### Band gap, density and lattice parameter a of crystals of space group P-43m

We calculated the band gap, density and lattice parameter a of 6 crystals of space group P-43m with N12, using VASP 6.6.1, and the results are collected in the table. The mean atomic mass in the table is taken from the formula rather than from the calculations.

```
crystal   band gap (eV)  density (g/cm³)   a (Å)  mean atomic mass (u)
AlIn3N4           0.656            6.395  4.8059                  53.4
BeCu3Te4          0.000            6.181  5.7565                  88.8
BeCu3O4           0.000            5.569  4.2838                  33.0
Al3InN4           2.672            4.643  4.4823                  31.5
BeCu3S4           0.000            4.217  5.0542                  41.0
CuBC4N4           3.452            1.907  5.3759                  17.8
```

- If we separate out the 3 crystals that contain beryllium, their mean band gap is 0.000 eV, against 2.260 eV for the rest.
- On the whole, crystals with a higher mean atomic mass have a smaller band gap, though there are exceptions.
- One exception is AlIn3N4 compared with BeCu3O4. Although the mean atomic mass of AlIn3N4 is higher, at 53.4 u against 33.0 u, its band gap of 0.656 eV is larger than the 0.000 eV of BeCu3O4.